**Films with (11-20) faces: mean nearest-neighbour distance and electron affinity**

Below are mean nearest-neighbour distance and electron affinity of 11 films with (11-20) faces. All values were calculated with LDA using CP2K 2026.2.

| crystal | crystal structure | film | mean nearest-neighbour distance (Å) | electron affinity (eV) |
|---|---|---|---|---|
| Pb2SeS(11-20) | R3m | 8.4 Å | 2.72 | 3.79 |
| Ge2SnTe2Se(11-20) | P3m1 | 8.4 Å | 2.70 | 4.27 |
| GeSnTeS(11-20) | R3m | 4.2 Å | 2.55 | 4.07 |
| In2AsP(11-20) | P3m1 | 4.2 Å | 2.50 | 3.78 |
| AlTlSeS(11-20) | R3m | 5.5 Å | 2.46 | 3.65 |
| Ca2IN(11-20) | R-3m | 3.8 Å | 2.45 | 2.09 |
| ZnCdSe2(11-20) | P3m1 | 8.3 Å | 2.43 | 4.12 |
| Ga2AsP(11-20) | R3m | 3.9 Å | 2.31 | 3.86 |
| LaYO3(11-20) | P3m1 | 7.6 Å | 2.20 | 1.53 |
| AlBBiAs(11-20) | R3m | 5.9 Å | 2.13 | 4.58 |
| GaAlN2(11-20) | P3m1 | 7.9 Å | 1.84 | 3.72 |

- The electron affinity is largest for AlBBiAs(11-20) at 4.58 eV and smallest for LaYO3(11-20) at 1.53 eV.
- Knowing the mean nearest-neighbour distance of an entry says little about its electron affinity in this table.
- Similar mean nearest-neighbour distance does not mean similar electron affinity: AlTlSeS(11-20) and Ca2IN(11-20) have 2.46 Å and 2.45 Å, yet 3.65 eV and 2.09 eV.